### The density, formation energy, mean nearest-neighbour distance and band gap of crystals of space group Pbcn

Using the unnamed code and r2SCAN+D3(BJ), I worked out the density, formation energy, mean nearest-neighbour distance and band gap of 9 crystals of space group Pbcn. The results are gathered in the table.

```json
[
  {"crystal": "CO2", "density (g/cm³)": 1.71, "formation energy (eV/atom)": -1.39, "mean nearest-neighbour distance (Å)": 1.160, "band gap (eV)": 7.3},
  {"crystal": "Y2O3", "density (g/cm³)": 5.36, "formation energy (eV/atom)": -3.87, "mean nearest-neighbour distance (Å)": 2.230, "band gap (eV)": 4.9},
  {"crystal": "LaSbO4", "density (g/cm³)": 6.00, "formation energy (eV/atom)": -2.61, "mean nearest-neighbour distance (Å)": 2.038, "band gap (eV)": 3.9},
  {"crystal": "Ga2O3", "density (g/cm³)": 6.69, "formation energy (eV/atom)": -2.06, "mean nearest-neighbour distance (Å)": 1.931, "band gap (eV)": 3.3},
  {"crystal": "NbAlO4", "density (g/cm³)": 5.11, "formation energy (eV/atom)": -3.10, "mean nearest-neighbour distance (Å)": 1.879, "band gap (eV)": 3.2},
  {"crystal": "CS2", "density (g/cm³)": 1.60, "formation energy (eV/atom)": 0.20, "mean nearest-neighbour distance (Å)": 1.551, "band gap (eV)": 3.1},
  {"crystal": "Se2C", "density (g/cm³)": 3.17, "formation energy (eV/atom)": 0.67, "mean nearest-neighbour distance (Å)": 1.691, "band gap (eV)": 2.3},
  {"crystal": "In2O3", "density (g/cm³)": 7.53, "formation energy (eV/atom)": -1.86, "mean nearest-neighbour distance (Å)": 2.137, "band gap (eV)": 1.6},
  {"crystal": "Te2C", "density (g/cm³)": 4.23, "formation energy (eV/atom)": 1.13, "mean nearest-neighbour distance (Å)": 1.904, "band gap (eV)": 1.0}
]
```

- If I sort the table by mean nearest-neighbour distance, Y2O3 comes out on top at 2.230 Å and CO2 at the bottom at 1.160 Å.
- Crystals with a higher density mostly turn out to have a larger mean nearest-neighbour distance as well.
- The rule does not hold for Ga2O3 compared with Y2O3. Its density is higher (6.69 g/cm³ versus 5.36 g/cm³), but its mean nearest-neighbour distance is smaller (1.931 Å versus 2.230 Å).